Table of formation energy and maximum zone-centre phonon frequency without LO shift for crystals that contain molybdenum

The table below lists the formation energy and maximum zone-centre phonon frequency without LO shift of 6 crystals that contain molybdenum, all calculated with PBE in SIESTA 5.4.2.

| crystal | formation energy (eV/atom) | max. phonon at Γ, no LO shift (cm⁻¹) |
|---|---|---|
| AlMo3 (P4/mmm) | 0.02 | 334.28 |
| TiMoSi2 (P-6m2) | -0.36 | 418.90 |
| NbMoN2 (Pmm2) | -0.98 | 586.35 |
| TiMoN2 (P-3m1) | -1.19 | 592.75 |
| CrMoN2 (Pmm2) | -0.61 | 624.98 |
| HfMoH2O6 (R-3) | -1.87 | 1257.67 |

As a rule, though not without exceptions, the crystals whose maximum zone-centre phonon frequency without LO shift is higher are those whose formation energy is lower. Not every pair follows the trend. Compare CrMoN2 and NbMoN2: the maximum zone-centre phonon frequency without LO shift is 624.98 cm⁻¹ for CrMoN2 and 586.35 cm⁻¹ for NbMoN2, while the formation energy is -0.61 eV/atom and -0.98 eV/atom, so here the formation energy is higher for the crystal whose maximum zone-centre phonon frequency without LO shift is higher. The formation energy is highest for AlMo3, at 0.02 eV/atom, and lowest for HfMoH2O6, at -1.87 eV/atom.